Crystals of four elements compared by longitudinal speed of sound, Young's modulus and transverse speed of sound

Using UPET 0.3.1 and PET-OMat-S, the longitudinal speed of sound, Young's modulus and transverse speed of sound were calculated for 13 crystals of four elements, as listed in the table below.

<table>
<tr><th>crystal</th><th>structure</th><th>longitudinal speed of sound (km/s)</th><th>Young's modulus (GPa)</th><th>transverse speed of sound (km/s)</th></tr>
<tr><td>AlInAg2Se4</td><td>P2_1</td><td>3.39</td><td>35.54</td><td>1.61</td></tr>
<tr><td>Li6VBr4Cl4</td><td>I4/mmm</td><td>3.86</td><td>38.32</td><td>2.28</td></tr>
<tr><td>Mg3TeSeS</td><td>P3m1</td><td>4.48</td><td>39.63</td><td>2.19</td></tr>
<tr><td>AlGaInSb3</td><td>Cc</td><td>3.88</td><td>60.24</td><td>2.19</td></tr>
<tr><td>Al2GaInS6</td><td>R3</td><td>5.94</td><td>95.59</td><td>3.11</td></tr>
<tr><td>Al8AgAu4Pt3</td><td>P1</td><td>3.93</td><td>100.26</td><td>1.90</td></tr>
<tr><td>HfNiIr2Si4</td><td>Pm</td><td>4.64</td><td>108.20</td><td>1.97</td></tr>
<tr><td>ZrHf2MoO8</td><td>P2</td><td>5.78</td><td>112.66</td><td>2.48</td></tr>
<tr><td>AlB2PN2</td><td>P3m1</td><td>9.55</td><td>177.30</td><td>4.61</td></tr>
<tr><td>CoNi3Pt4Si8</td><td>Pm</td><td>5.30</td><td>185.37</td><td>2.73</td></tr>
<tr><td>Al2GaIn2N5</td><td>Imm2</td><td>6.97</td><td>216.80</td><td>3.96</td></tr>
<tr><td>ZrHf2VO8</td><td>Cmmm</td><td>6.87</td><td>253.03</td><td>3.71</td></tr>
<tr><td>Ta3Nb3AsP5</td><td>Cm</td><td>6.13</td><td>271.94</td><td>3.47</td></tr>
</table>

A higher Young's modulus tends to come with a higher longitudinal speed of sound in this table. Ta3Nb3AsP5 does not fit this tendency. Its Young's modulus is higher than that of AlB2PN2 (271.94 GPa against 177.30 GPa), yet its longitudinal speed of sound is lower (6.13 km/s against 9.55 km/s). HfNiIr2Si4 and Al2GaInS6 are a further exception. HfNiIr2Si4 has the higher Young's modulus (108.20 GPa against 95.59 GPa), yet its longitudinal speed of sound is lower (4.64 km/s against 5.94 km/s).